So what we're looking at is distance to the site's neighbours, maximum gap near the Fermi level and change in volume per atom for 8 point defects in crystals that contain sulfur, all calculated with AM05 in SIESTA.

```
crystal     crystal structure                                             defect  mean distance to neighbours (Å)  max. gap near the Fermi level (eV)  change in volume (%)
MgHgS2                    R3m  12.5% N, +1.5% biaxial strain in the (0001) plane                             2.12                                0.85                −3.537
CdS               zinc blende                          N-doped, cell of 32 atoms                             2.17                                1.12                −2.944
AgPTeS                     Cc                                           12.5% As                             2.37                                0.22                −1.927
LuSF                     R-3m                                           12.5% Zr                             2.60                                1.61                −1.688
Na2AgBi3S6               C2/m                         Sb-doped, cell of 24 atoms                             2.78                                0.88                −0.708
PbS                 rock salt                                           6.25% Au                             2.98                                0.38                −0.602
AgGaS2                  I-42d                                           12.5% Zn                             2.38                                0.94                 0.435
Rb2GeS3                  C2/m                                           16.7% Br                             2.97                                0.84                 4.496
```

- There's a tendency here. Where the change in volume per atom is larger, the distance to the site's neighbours is usually larger as well.
- If you compare AgGaS2 with 12.5% Zn with Sb-doped Na2AgBi3S6, it goes against the trend. AgGaS2 with 12.5% Zn has the larger change in volume per atom (0.435 % against −0.708 %), and still its distance to the site's neighbours (2.38 Å) is smaller than that of Sb-doped Na2AgBi3S6 (2.78 Å).
- Among these crystals, Rb2GeS3 with 16.7% Br has the largest change in volume per atom, 4.496 %, while MgHgS2 with 12.5% N has the smallest, −3.537 %.